## How phosphorus vacancies in crystals that contain phosphorus compare in maximum shift of a host atom and outward shift of the neighbours

Each of the 13 phosphorus vacancies in crystals that contain phosphorus in this table comes with its maximum shift of a host atom and outward shift of the neighbours, as calculated with PBE in Quantum ESPRESSO 7.5.

| crystal | crystal structure | defect | max. shift of a host atom (Å) | mean outward shift of neighbours (Å) |
|---|---|---|---|---|
| NbP | I4_1md | P vacancy, cell of 35 atoms | 0.05 | 0.01 |
| TaNbP2 | Imm2 | P vacancy (next to 4 Nb and 2 Ta), cell of 35 atoms | 0.05 | 0.01 |
| ScRuP | P-62m | P vacancy (next to 3 Ru and 6 Sc), cell of 26 atoms | 0.19 | 0.00 |
| InP | zinc blende | P vacancy, cell of 31 atoms | 0.21 | -0.21 |
| B4P3N | Pmm2 | P vacancy (site 2 of 2), cell of 31 atoms | 0.22 | 0.08 |
| Ti2P | P-62m | P vacancy (site 2 of 2), cell of 26 atoms | 0.23 | -0.09 |
| SrIn2P2 | P6_3/mmc | P vacancy, cell of 29 atoms | 0.27 | -0.27 |
| In2PN | R3m | P vacancy (site 2 of 2), cell of 31 atoms | 0.29 | -0.09 |
| Ga5P4N | R3m | P vacancy (site 4 of 4), cell of 29 atoms | 0.34 | -0.18 |
| LaNi2P2 | I4/mmm | P vacancy, cell of 24 atoms | 0.35 | 0.28 |
| Ga2PN | P3m1 | P vacancy (site 2 of 3), cell of 35 atoms | 0.44 | -0.09 |
| MgMo2P2O10 | P1 | P vacancy (site 1 of 2), cell of 29 atoms | 0.52 | 0.30 |
| Ga2AsP | R3m | P vacancy, cell of 27 atoms | 0.64 | -0.17 |

There is no clear trend linking outward shift of the neighbours and maximum shift of a host atom among these crystals. Of all the crystals here, the P vacancy in MgMo2P2O10 has the largest outward shift of the neighbours (0.30 Å) and the P vacancy in SrIn2P2 the smallest (-0.27 Å). Averaged over the 3 crystals that contain indium, the outward shift of the neighbours is -0.19 Å. Averaged over all the others, it is 0.02 Å.